Here we collect 9 crystals of two elements together with their volume per atom and density. Every value was calculated with PET-OMAD-S, using UPET 0.3.1.

| crystal | volume per atom (Å³) | density (g/cm³) |
|---|---|---|
| CaLi (CsCl type) | 30.508 | 1.3 |
| Si3Ge (P3) | 20.597 | 3.2 |
| ZrTi (P-6m2) | 19.530 | 5.9 |
| Li13Al5 (P-3m1) | 16.390 | 1.3 |
| TaAl2 (Cmmm) | 15.805 | 8.2 |
| Lu2Zn17 (R-3m) | 14.961 | 8.5 |
| NiIr3 (P-6m2) | 13.279 | 19.9 |
| RhB (NiAs type) | 9.905 | 9.5 |
| V2H (C2/m) | 9.294 | 6.1 |

- Crystals with a higher density mostly have a smaller volume per atom.
- Lu2Zn17 and V2H go against the tendency. Although the density of Lu2Zn17 is higher (8.5 g/cm³ versus 6.1 g/cm³), its volume per atom is larger than that of V2H (14.961 Å³ versus 9.294 Å³).
- Lu2Zn17 is denser than V2H because its average atomic mass is higher, 77 u against 34 u. This more than makes up for its larger volume per atom.